Point defects in crystals that contain tantalum: density of states near the Fermi level and maximum atomic spin moment

Here are 6 point defects in crystals that contain tantalum, each with its density of states near the Fermi level and maximum atomic spin moment as calculated with PBE in VASP 6.6.1.

| crystal | crystal structure | defect | DOS within 0.4 eV of the Fermi level (states/eV per atom) | max. spin moment of an atom (μB) |
|---|---|---|---|---|
| Ba2TaFeO6 | P4/mmm | O vacancy (next to 2 Ta), cell of 29 atoms | 0.22 | 3.54 |
| Ta2NbVN4 | Cm | Ta vacancy (site 1 of 2), cell of 23 atoms | 0.28 | 0.88 |
| Ta3VO8 | Cmmm | O vacancy (site 1 of 3), cell of 23 atoms | 0.35 | 2.20 |
| TiTaAl4 | Amm2 | Fe-doped, cell of 36 atoms | 0.44 | 1.92 |
| TaCrMoC3 | P3m1 | B-doped, +1% biaxial strain in the (0001) plane, cell of 24 atoms | 0.54 | 1.32 |
| TaCo6W | P-6m2 | 8.33% Ni | 0.84 | 0.50 |

The density of states near the Fermi level is highest for TaCo6W with 8.33% Ni (0.84 states/eV per atom) and lowest for the O vacancy in Ba2TaFeO6 (0.22 states/eV per atom). As a rule, a higher density of states near the Fermi level comes with a smaller maximum atomic spin moment here, with some exceptions. The tendency does not hold for Fe-doped TiTaAl4 and the Ta vacancy in Ta2NbVN4. With 0.44 states/eV per atom, Fe-doped TiTaAl4 has a higher density of states near the Fermi level than the Ta vacancy in Ta2NbVN4 (0.28 states/eV per atom), while its maximum atomic spin moment, 1.92 μB, is larger than that of the Ta vacancy in Ta2NbVN4 (0.88 μB).